### Fluorine vacancies in crystals that contain fluorine: calculated maximum shift of a host atom and defect formation energy

Below are 14 fluorine vacancies in crystals that contain fluorine. For each one, Quantum ESPRESSO calculations at the PBEsol level give the maximum shift of a host atom and defect formation energy shown.

| crystal | crystal structure | defect | max. shift of a host atom (Å) | defect formation energy (eV) |
|---|---|---|---|---|
| KF | rock salt | F vacancy, cell of 31 atoms | 0.1 | 6.3 |
| CaCdF4 | R-3m | F vacancy (next to 3 Ca and 1 Cd), cell of 23 atoms | 0.3 | 5.2 |
| CsKF2 | P4/mmm | F vacancy (next to 4 Cs and 2 K), cell of 31 atoms | 0.2 | 6.0 |
| Mg3NF3 | Pm-3m | F vacancy, cell of 27 atoms | 0.0 | 6.6 |
| Rb4TiPtF12 | P-3m1 | F vacancy (5-fold site), cell of 35 atoms | 0.3 | 3.5 |
| Y2PF3 | Cmmm | F vacancy (site 1 of 2), cell of 23 atoms | 0.2 | 5.7 |
| FeF2 | P4_2/mnm | F vacancy, cell of 23 atoms | 0.1 | 5.2 |
| CsF | rock salt | F vacancy, cell of 31 atoms | 0.1 | 6.0 |
| CaF2 | Pnma | F vacancy (3-fold site), cell of 23 atoms | 0.0 | 6.6 |
| RbMgF3 | P6_3/mmc | F vacancy (site 2 of 2), cell of 29 atoms | 0.1 | 6.8 |
| Ba3CdF8 | Pm | F vacancy (site 6 of 8), cell of 23 atoms | 0.7 | 5.6 |
| LaOF | P4/nmm | F vacancy, cell of 23 atoms | 0.0 | 6.4 |
| FeOF | Pmn2_1 | F vacancy, cell of 23 atoms | 0.2 | 3.8 |
| PdF3 | R-3c | F vacancy, cell of 31 atoms | 0.2 | 0.9 |

Of all entries, the F vacancy in RbMgF3 shows the highest defect formation energy (6.8 eV) and the F vacancy in PdF3 the lowest (0.9 eV). In general, a higher defect formation energy goes with a smaller maximum shift of a host atom in this table. The tendency breaks for the F vacancy in Ba3CdF8 and the F vacancy in PdF3. With 5.6 eV against 0.9 eV, the defect formation energy of the F vacancy in Ba3CdF8 is higher, yet its maximum shift of a host atom (0.7 Å) is larger than that of the F vacancy in PdF3 (0.2 Å).